### Crystals of space group I-4m2 compared by elastic constant C44, Young's modulus, minimum optical phonon frequency and elastic constant C11

The table below lists the elastic constant C44, Young's modulus, minimum optical phonon frequency and elastic constant C11 of 10 crystals of space group I-4m2. All values were calculated with LDA in Quantum ESPRESSO.

\begin{tabular}{lrrrr}
\hline
crystal & C44 (GPa) & Young's modulus (GPa) & min. optical phonon at Γ (cm⁻¹) & C11 (GPa) \\
\hline
CsGaF4 & 17.45 & 30.72 & -45 & 54 \\
RbGaF4 & 20.78 & 39.10 & -40 & 62 \\
ZnHg2Te3 & 24.40 & 46.01 & 22 & 77 \\
Al2InSb3 & 35.16 & 70.09 & 46 & 96 \\
In3As2P & 39.27 & 76.48 & 49 & 109 \\
In3AsP2 & 42.37 & 82.62 & 54 & 118 \\
Al3As2P & 56.00 & 110.02 & 90 & 147 \\
Al3AsP2 & 58.70 & 115.41 & 103 & 155 \\
HfBN2Cl & 14.68 & 93.24 & 163 & 192 \\
ZrGeO4 & 38.89 & 154.24 & 159 & 331 \\
\hline
\end{tabular}

Looking at the minimum optical phonon frequency column, the largest value is 163 cm⁻¹ for HfBN2Cl and the smallest is -45 cm⁻¹ for CsGaF4. The elastic constant C11 and the minimum optical phonon frequency tend to go together in this table: a higher elastic constant C11 usually comes with a higher minimum optical phonon frequency. Compare ZrGeO4 with HfBN2Cl. Although ZrGeO4 has the higher elastic constant C11 (331 GPa versus 192 GPa), its minimum optical phonon frequency of 159 cm⁻¹ is lower than the 163 cm⁻¹ of HfBN2Cl. A word on the phonon frequencies listed here: by convention a negative value stands for an imaginary frequency, and any such value shows that the structure is unstable in this form.